# Survey of crystals of three elements with respect to band gaps

Calculations with HSE06 in VASP were carried out for 14 crystals of three elements. The table gives the resulting band gaps. The crystal structures used in these calculations had previously been relaxed with r2SCAN. The mean atomic mass listed in the table is not a result of the calculations but follows directly from the chemical formula.

| crystal | structure | band gap (eV) | mean atomic mass (u) |
|---|---|---|---|
| HgPb3Te4 | Pm-3m | 0.000 | 167 |
| SnBi2Se4 | I-4m2 | 0.000 | 122 |
| GaIn4Sb5 | Imm2 | 0.336 | 114 |
| TlCuSe2 | P-4m2 | 0.000 | 106 |
| ZnWSe4 | Pnc2 | 0.000 | 94 |
| Na3SbTe4 | Cmmm | 0.000 | 88 |
| TaWSi4 | P4/mmm | 0.000 | 80 |
| Rb2PbCl6 | Fm-3m | 2.401 | 66 |
| MoSiGe | P3_212 | 0.516 | 66 |
| ZrHf3O8 | P-42m | 6.102 | 63 |
| GaInN2 | P-6m2 | 1.011 | 53 |
| Si9GeSn2 | Fmm2 | 0.711 | 47 |
| Sc2InN3 | C2/m | 2.063 | 41 |
| Al2SeS2 | Imm2 | 2.167 | 39 |

A larger band gap mostly goes together with a lower mean atomic mass in this table. Not every pair follows the trend, however. GaIn4Sb5 has a larger band gap than TaWSi4, with 0.336 eV compared with 0.000 eV, but its mean atomic mass of 114 u is higher than the 80 u of TaWSi4. Another exception is found for Rb2PbCl6 and Si9GeSn2. Although Rb2PbCl6 has the larger band gap, at 2.401 eV against 0.711 eV, its mean atomic mass of 66 u is higher than the 47 u obtained for Si9GeSn2.